## Volume per atom, formation energy and density for a set of crystals of space group Cmce that contain oxygen

For 6 crystals of space group Cmce that contain oxygen, volume per atom, formation energy and density were computed at the SevenNet-0 level using SevenNet 0.13.0 and are summarized in the table.

| crystal | volume per atom (Å³) | formation energy (eV/atom) | density (g/cm³) |
|---|---|---|---|
| Mg2RuO4 | 11.5 | −1.71 | 4.4 |
| LaTeO | 24.0 | −2.49 | 6.5 |
| InCu3O2 | 14.9 | −0.51 | 6.3 |
| Ca2RuO4 | 12.8 | −2.14 | 4.5 |
| MgHfO3 | 12.4 | −3.17 | 6.7 |
| YTeO | 21.2 | −2.38 | 6.1 |

The data show a general trend of formation energy falling with increasing density. For InCu3O2 and Ca2RuO4 the trend does not hold: InCu3O2 has the higher density (6.3 g/cm³, 4.5 g/cm³ for Ca2RuO4), and its formation energy of −0.51 eV/atom is higher than the −2.14 eV/atom of Ca2RuO4.